### Calculated outward shift of the neighbours, defect formation energy and maximum shift of a host atom for a set of point defects in crystals that contain platinum

For 11 point defects in crystals that contain platinum, outward shift of the neighbours, defect formation energy and maximum shift of a host atom were calculated with PET-MAD-S 1.6 in UPET and are tabulated below.

```
crystal    crystal structure                                                                      defect  mean outward shift of neighbours (Å)  defect formation energy (eV)  max. shift of a host atom (Å)
AlPtMo6                 Pm-3                                         Al-on-Pt antisite, cell of 32 atoms                                -0.003                         -0.07                           0.00
Pd4Pt                   R-3m                 Pt-on-Pd antisite (next to 9 Pd and 3 Pt), cell of 35 atoms                                 0.000                          0.06                           0.01
ZnAgPt2                 Pmmm  Pt-on-Zn antisite, +1% biaxial strain in the (100) plane, cell of 32 atoms                                 0.021                          1.23                           0.04
Al10CuPt4             I4/mmm                                  Al vacancy (site 2 of 3), cell of 29 atoms                                 0.005                          2.60                           0.04
Pd2Pt                  P-3m1                        Pd vacancy (next to 6 Pd and 6 Pt), cell of 23 atoms                                -0.029                          1.08                           0.06
CuPt                  P4/mmm                        Pt vacancy (next to 4 Cu and 8 Pt), cell of 23 atoms                                -0.059                          1.10                           0.13
HfPtSi2               Pmn2_1                                         Si-on-Pt antisite, cell of 32 atoms                                 0.032                          2.69                           0.15
SrPtSb                 P-6m2     Sb vacancy, +0.75% biaxial strain in the (0001) plane, cell of 23 atoms                                 0.233                          2.92                           0.23
MgPtSb          half-Heusler                                         Sb-on-Pt antisite, cell of 24 atoms                                 0.237                          2.84                           0.24
PtSi                    Pnma                                         Si-on-Pt antisite, cell of 32 atoms                                -0.002                          4.26                           0.34
ThPt2            cubic Laves                                                Th vacancy, cell of 23 atoms                                -0.114                         -3.39                           0.72
```

The Si-on-Pt antisite in PtSi has the highest defect formation energy (4.26 eV), the Th vacancy in ThPt2 the lowest (-3.39 eV). Where the outward shift of the neighbours is larger, the defect formation energy is usually higher too. Counter to this, the defect formation energy of the Pt-on-Zn antisite in ZnAgPt2 (1.23 eV) is lower than that of the Si-on-Pt antisite in PtSi (4.26 eV), although the Pt-on-Zn antisite in ZnAgPt2 has the larger outward shift of the neighbours (0.021 Å against -0.002 Å). The defects are neutral, and their energies refer to atoms exchanged with the pure elements.